We calculated elastic constant C44, elastic constant C13 and bulk modulus for 12 crystals that contain arsenic with PBE, running the unnamed code. The values follow. Unlike the other columns, mean atomic mass is taken from the formula, not calculated.

```json
[
  {"crystal": "Cs4RbCa2As3", "structure": "I4/mmm", "C44 (GPa)": 7.63, "C13 (GPa)": 8.2, "mean atomic mass (u)": 92, "bulk modulus (GPa)": 17.1},
  {"crystal": "Li6BiAs", "structure": "P4/mmm", "C44 (GPa)": 45.66, "C13 (GPa)": 25.3, "mean atomic mass (u)": 41, "bulk modulus (GPa)": 32.8},
  {"crystal": "Ge3Sn3As8", "structure": "R3", "C44 (GPa)": 12.88, "C13 (GPa)": 21.0, "mean atomic mass (u)": 84, "bulk modulus (GPa)": 35.5},
  {"crystal": "In3Sb2As", "structure": "P3m1", "C44 (GPa)": 18.15, "C13 (GPa)": 21.8, "mean atomic mass (u)": 110, "bulk modulus (GPa)": 39.6},
  {"crystal": "In3As2P", "structure": "I-4m2", "C44 (GPa)": 35.19, "C13 (GPa)": 39.9, "mean atomic mass (u)": 88, "bulk modulus (GPa)": 51.8},
  {"crystal": "Sr3BAsO3", "structure": "P6_3/mmc", "C44 (GPa)": 30.71, "C13 (GPa)": 26.4, "mean atomic mass (u)": 50, "bulk modulus (GPa)": 54.0},
  {"crystal": "AlGaInAs3", "structure": "P3m1", "C44 (GPa)": 29.83, "C13 (GPa)": 28.5, "mean atomic mass (u)": 73, "bulk modulus (GPa)": 57.1},
  {"crystal": "La2AsClF2", "structure": "P4mm", "C44 (GPa)": 21.40, "C13 (GPa)": 48.7, "mean atomic mass (u)": 71, "bulk modulus (GPa)": 66.3},
  {"crystal": "Al4As2S3", "structure": "P-6m2", "C44 (GPa)": 0.92, "C13 (GPa)": 43.4, "mean atomic mass (u)": 39, "bulk modulus (GPa)": 69.5},
  {"crystal": "Ga5As2P3", "structure": "R3m", "C44 (GPa)": 41.57, "C13 (GPa)": 30.7, "mean atomic mass (u)": 59, "bulk modulus (GPa)": 69.9},
  {"crystal": "Al4AsPS3", "structure": "P-6m2", "C44 (GPa)": 1.74, "C13 (GPa)": 39.3, "mean atomic mass (u)": 34, "bulk modulus (GPa)": 75.3},
  {"crystal": "WSiAs", "structure": "P4/nmm", "C44 (GPa)": 91.49, "C13 (GPa)": 121.3, "mean atomic mass (u)": 96, "bulk modulus (GPa)": 167.0}
]
```

Elastic constant C44 and mean atomic mass show no clear relation in this table. Averaged over the 3 crystals that contain aluminium, the elastic constant C44 is 10.83 GPa, against 33.85 GPa for the rest. The elastic constant C44 is highest for WSiAs and lowest for Al4As2S3.